Data: density of states near the Fermi level and lattice parameter a of 8 crystals of space group Pnnm, each value calculated in VASP with r2SCAN.

| crystal | DOS within 0.2 eV of the Fermi level (states/eV per atom) | a (Å) |
|---|---|---|
| Co2C | 0.9 | 4.323 |
| W2C | 0.5 | 4.686 |
| CrB4 | 0.1 | 4.711 |
| NiSe2 | 0.6 | 4.887 |
| PdSe2 | 0.6 | 5.102 |
| NiSb2 | 0.4 | 5.208 |
| PtSe2 | 0.5 | 5.515 |
| WSb2 | 0.7 | 6.470 |

In this table, the lattice parameter a and the density of states near the Fermi level show no clear relation. The density of states near the Fermi level ranges from 0.1 states/eV per atom for CrB4 to 0.9 states/eV per atom for Co2C.